**Crystals that contain germanium: calculated band gaps**

For 13 crystals that contain germanium, the band gaps were calculated with vdW-DF-cx using VASP, and the results are collected in the following table. Before these calculations, the structures were relaxed with a different method, PBEsol. The mean atomic mass listed in the table is obtained from the formula, not from the calculations.

```json
[
  {"crystal": "Ni2Ge (Pnma)", "mean atomic mass (u)": 63, "band gap (eV)": 0.00},
  {"crystal": "GeSn (zinc blende)", "mean atomic mass (u)": 96, "band gap (eV)": 0.00},
  {"crystal": "Hf3Rh3SiGe2 (P-6)", "mean atomic mass (u)": 113, "band gap (eV)": 0.00},
  {"crystal": "MnCoRu2Ge2 (P3m1)", "mean atomic mass (u)": 77, "band gap (eV)": 0.00},
  {"crystal": "MnFe2CoGe2 (P3m1)", "mean atomic mass (u)": 62, "band gap (eV)": 0.00},
  {"crystal": "GeSnO4 (I4_1md)", "mean atomic mass (u)": 43, "band gap (eV)": 1.14},
  {"crystal": "Si4GeC5 (R3m)", "mean atomic mass (u)": 25, "band gap (eV)": 1.50},
  {"crystal": "GeO2 (rutile)", "mean atomic mass (u)": 35, "band gap (eV)": 1.58},
  {"crystal": "ZrSiGeSnO8 (P-1)", "mean atomic mass (u)": 37, "band gap (eV)": 2.45},
  {"crystal": "Ti3GeO8 (C2)", "mean atomic mass (u)": 29, "band gap (eV)": 3.52},
  {"crystal": "Si2GeO6 (C222)", "mean atomic mass (u)": 25, "band gap (eV)": 4.72},
  {"crystal": "Si3GeO8 (C2)", "mean atomic mass (u)": 24, "band gap (eV)": 4.88},
  {"crystal": "Si3GeO8 (P-4)", "mean atomic mass (u)": 24, "band gap (eV)": 5.25}
]
```

On the whole, the band gap runs against the mean atomic mass, with crystals of higher mean atomic mass mostly showing a smaller band gap. Comparing ZrSiGeSnO8 with Si4GeC5 shows a departure from the tendency: ZrSiGeSnO8 has the higher mean atomic mass (37 u versus 25 u) but the larger band gap (2.45 eV versus 1.50 eV). Separating the table into the 7 crystals that contain oxygen and the rest gives mean values of the band gap of 3.36 eV and 0.25 eV respectively.